## Crystals that contain zinc and their transverse speed of sound and volume per atom

The table lists the transverse speed of sound and volume per atom of 14 crystals that contain zinc, as calculated with rigid-ion Morse in LAMMPS.

```json
[
  {"crystal": "ZnAl2O4 (spinel)", "transverse speed of sound (km/s)": 4.33, "volume per atom (Å³)": 9.323},
  {"crystal": "Mg2Zn2SiSnO8 (C2/m)", "transverse speed of sound (km/s)": 3.64, "volume per atom (Å³)": 10.707},
  {"crystal": "CaZn3O4 (P-43m)", "transverse speed of sound (km/s)": 2.04, "volume per atom (Å³)": 13.121},
  {"crystal": "Mg5Zn2O7 (C2/m)", "transverse speed of sound (km/s)": 4.75, "volume per atom (Å³)": 9.391},
  {"crystal": "Mg2Zn3O5 (Cm)", "transverse speed of sound (km/s)": 2.76, "volume per atom (Å³)": 11.838},
  {"crystal": "MgZnSi2O6 (C2/c)", "transverse speed of sound (km/s)": 3.99, "volume per atom (Å³)": 11.106},
  {"crystal": "MgZn4O5 (R3m)", "transverse speed of sound (km/s)": 2.65, "volume per atom (Å³)": 11.743},
  {"crystal": "ZnCoO2 (Cm)", "transverse speed of sound (km/s)": 2.54, "volume per atom (Å³)": 11.799},
  {"crystal": "MgZn5O6 (R3)", "transverse speed of sound (km/s)": 2.66, "volume per atom (Å³)": 11.700},
  {"crystal": "CaZn6O7 (Imm2)", "transverse speed of sound (km/s)": 2.34, "volume per atom (Å³)": 12.364},
  {"crystal": "Zn2NiO3 (Imm2)", "transverse speed of sound (km/s)": 2.56, "volume per atom (Å³)": 11.729},
  {"crystal": "MgZnSi2GeO8 (Cm)", "transverse speed of sound (km/s)": 4.44, "volume per atom (Å³)": 10.353},
  {"crystal": "ZnSiO3 (R3c)", "transverse speed of sound (km/s)": 3.75, "volume per atom (Å³)": 8.852},
  {"crystal": "Zn4Si3GeO12 (R3)", "transverse speed of sound (km/s)": 4.05, "volume per atom (Å³)": 8.976}
]
```

As a rule, crystals whose transverse speed of sound is higher have a smaller volume per atom. One departure is seen for MgZnSi2GeO8, whose transverse speed of sound of 4.44 km/s is higher than the 3.75 km/s of ZnSiO3, while its volume per atom of 10.353 Å³ is larger than the 8.852 Å³ of ZnSiO3. Likewise, Mg2Zn3O5 is found to have a higher transverse speed of sound than Zn2NiO3, 2.76 km/s as opposed to 2.56 km/s, while its volume per atom is nevertheless larger, with 11.838 Å³ for Mg2Zn3O5 and 11.729 Å³ for Zn2NiO3. For the 5 crystals that contain silicon, the mean transverse speed of sound amounts to 3.97 km/s. For all others it is 2.96 km/s. Values of transverse speed of sound extend from 2.04 km/s, calculated for CaZn3O4, up to 4.75 km/s, calculated for Mg5Zn2O7.